**Calculated distance to the site's neighbours and change in volume per atom of point defects in crystals that contain tin**

Listed here are the distance to the site's neighbours and change in volume per atom of 18 point defects in crystals that contain tin. Each value was computed with r2SCAN+D3(BJ) in VASP.

| crystal | crystal structure | defect | mean distance to neighbours (Å) | change in volume (%) |
|---|---|---|---|---|
| ZrSn3Se8 | P-3m1 | 6.25% I | 3.0480 | 3.530 |
| Hf2Sn2Se5S3 | Pm | Bi-doped, cell of 24 atoms | 3.0868 | 2.845 |
| ZrSnSeS3 | P3m1 | I-doped, cell of 24 atoms | 2.9595 | 1.489 |
| MoSnS4 | P-6m2 | 6.25% Cl | 2.7917 | 1.448 |
| Pt2SnSe6 | P-3m1 | 25% In | 2.7208 | 1.198 |
| TiSn2Se3S3 | P3m1 | 12.5% Bi | 2.7394 | 1.087 |
| Sn2Se3S | P2/m | 12.5% Sb | 2.6970 | 0.516 |
| Hf2SnS6 | P-3m1 | Br-doped, cell of 36 atoms | 2.7706 | 0.392 |
| Pt3SnSe6S2 | P3m1 | 16.7% Cl | 2.6061 | 0.322 |
| TiSnS4 | P-3m1 | 6.25% As | 2.5819 | -0.430 |
| HfSnS4 | P3m1 | Cl-doped, cell of 24 atoms | 2.6535 | -0.593 |
| ZrSnS4 | P3m1 | In-doped, cell of 24 atoms | 2.6109 | -1.006 |
| SnO | P4/nmm | In-doped, cell of 32 atoms | 2.3237 | -1.605 |
| CuAu2Sn3 | Cmc2_1 | 16.7% As | 2.7614 | -1.925 |
| Sn4Se5S3 | Pm | As-doped, cell of 24 atoms | 2.7058 | -2.047 |
| Sn4SeS7 | Cm | 14.3% As | 2.7494 | -2.083 |
| PtSnSe3S | Pm | 12.5% Al | 2.5387 | -2.381 |
| SnSe2 | CdI2 type | P-doped, cell of 27 atoms | 2.5991 | -2.680 |

The distance to the site's neighbours and the change in volume per atom tend to go together. A larger distance to the site's neighbours usually comes with a larger change in volume per atom. Compare Sn4SeS7 with 14.3% As and Pt3SnSe6S2 with 16.7% Cl. The distance to the site's neighbours is larger for Sn4SeS7 with 14.3% As (2.7494 Å) than for Pt3SnSe6S2 with 16.7% Cl (2.6061 Å). The change in volume per atom is smaller for Sn4SeS7 with 14.3% As (-2.083 %) than for Pt3SnSe6S2 with 16.7% Cl (0.322 %). The change in volume per atom is largest for ZrSn3Se8 with 6.25% I (3.530 %) and smallest for P-doped SnSe2 (-2.680 %).